For 9 films that contain zinc, the band gap, electron affinity, surface energy and ionisation energy were calculated with PBE. The calculations were run in GPAW, and the results are collected in the table below.

| crystal | crystal structure | film | band gap (eV) | electron affinity (eV) | surface energy (J/m²) | ionisation energy (eV) |
|---|---|---|---|---|---|---|
| ZnF2(110) | rutile | 6.8 Å | 3.4 | 5.118 | 0.33 | 8.491 |
| ZnS(10-10) | P6_3mc | 13.3 Å | 1.8 | 4.000 | 0.52 | 5.822 |
| MgZnTe2(100) | Pmn2_1 | 4.5 Å | 2.8 | 2.983 | 0.20 | 5.819 |
| Zn6Se5S(010) | Cm | 12.1 Å | 1.7 | 4.020 | 0.32 | 5.759 |
| MgZn2CdTe4(010) | Cm | 6.7 Å | 1.8 | 3.582 | 0.26 | 5.362 |
| ZnCd4Te5(100) | Imm2 | 9.2 Å | 1.4 | 3.882 | 0.20 | 5.312 |
| ZnSe2(110) | Pa-3 | 6.7 Å | 0.7 | 4.342 | 0.35 | 5.078 |
| CaZn2As2(10-11) | P-3m1 | 12.9 Å | 0.8 | 3.875 | 0.70 | 4.626 |
| LiZnSb(10-10) | P6_3mc | 7.7 Å | 0.2 | 3.695 | 0.81 | 3.937 |

The band gap ranges from 0.2 eV for LiZnSb(10-10) to 3.4 eV for ZnF2(110). The table shows a tendency for the ionisation energy to grow as the band gap grows. MgZnTe2(100) and ZnS(10-10) run against this tendency. MgZnTe2(100) has the larger band gap (2.8 eV against 1.8 eV), yet its ionisation energy is lower (5.819 eV against 5.822 eV).